For 14 crystals that contain platinum, the elastic constant C11, formation energy, elastic constant C44 and density have been calculated with PET-OMat-S, using UPET. The results are collected in the table below.

| crystal | structure | C11 (GPa) | formation energy (eV/atom) | C44 (GPa) | density (g/cm³) |
|---|---|---|---|---|---|
| Ag4Pt | Im-3m | 64 | 0.3807 | 46.25 | 9.091 |
| CrCd2Pt2Ru | R3m | 71 | 0.3494 | 15.97 | 10.801 |
| Mn6PtIrN2 | P4/mmm | 154 | −0.3345 | 62.57 | 10.506 |
| Pt2NCl | P-4m2 | 173 | 0.2951 | 11.31 | 11.574 |
| Co2PtSi6 | P-3m1 | 214 | −0.4528 | 53.21 | 6.381 |
| FeNi3Pd3Pt | P-4m2 | 232 | −0.0483 | 88.79 | 11.610 |
| Mn3Ni8Pt | P4/mmm | 243 | −0.1615 | 130.93 | 9.803 |
| Pd3Pt3Si2Ge | P-62m | 255 | −0.6218 | 63.51 | 12.573 |
| Co2Cu2Pt | R3m | 324 | 0.0954 | 59.84 | 11.680 |
| CoCu2Pt2 | R3m | 332 | −0.0561 | 55.15 | 14.240 |
| Ag4PtIr3 | P-6m2 | 339 | 0.2721 | 31.38 | 15.572 |
| Co2Ni2Pt | R3m | 373 | 0.0372 | 78.98 | 11.826 |
| NiPtRh2 | P3m1 | 375 | 0.0383 | 56.74 | 13.765 |
| AlPtW6 | P-4m2 | 480 | −0.0144 | 72.85 | 17.336 |

A higher density is, for the most part, accompanied by a higher elastic constant C11. This does not hold for CrCd2Pt2Ru and Co2PtSi6. The density is 10.801 g/cm³ for CrCd2Pt2Ru and 6.381 g/cm³ for Co2PtSi6, while the elastic constant C11 is 71 GPa and 214 GPa, so the elastic constant C11 of CrCd2Pt2Ru is lower.

A further exception is found for Pt2NCl and Mn3Ni8Pt. The density of Pt2NCl is higher (11.574 g/cm³ against 9.803 g/cm³), yet its elastic constant C11 is lower than that of Mn3Ni8Pt (173 GPa against 243 GPa). The density ranges from 6.381 g/cm³ for Co2PtSi6 to 17.336 g/cm³ for AlPtW6.